### Results for films with (001) faces that contain iron: density of states near the Fermi level and net spin moment per atom

Below, the density of states near the Fermi level and net spin moment per atom are listed for 8 films with (001) faces that contain iron. These values were obtained from calculations with PBEsol in FLEUR. Structural relaxation had been carried out beforehand with PBE.

| crystal | crystal structure | film | DOS within 0.2 eV of the Fermi level (states/eV per atom) | net moment per atom (μB) |
|---|---|---|---|---|
| Fe2Co3(001) | I4/mmm | 14.2 Å | 0.7 | 2.115 |
| Fe2Ni2Pt(001) | – | 13 Å, Pt at the surface | 1.0 | 1.482 |
| Fe2Ni3(001) | – | 13 Å, Ni at the surface | 1.0 | 1.499 |
| Fe5Co2(001) | – | 10 Å, Co at the surface | 1.0 | 2.269 |
| FeReMo(001) | – | 13 Å, Re at the surface | 1.0 | 0.751 |
| Mn2Fe5(001) | – | 10 Å, Mn at the surface | 1.1 | 2.503 |
| Fe(001) | bcc | 8.5 Å | 1.2 | 2.620 |
| FeRh2(001) | – | 12 Å, Fe at the surface | 1.5 | 1.127 |

No clear relation between the net spin moment per atom and the density of states near the Fermi level can be seen in this table.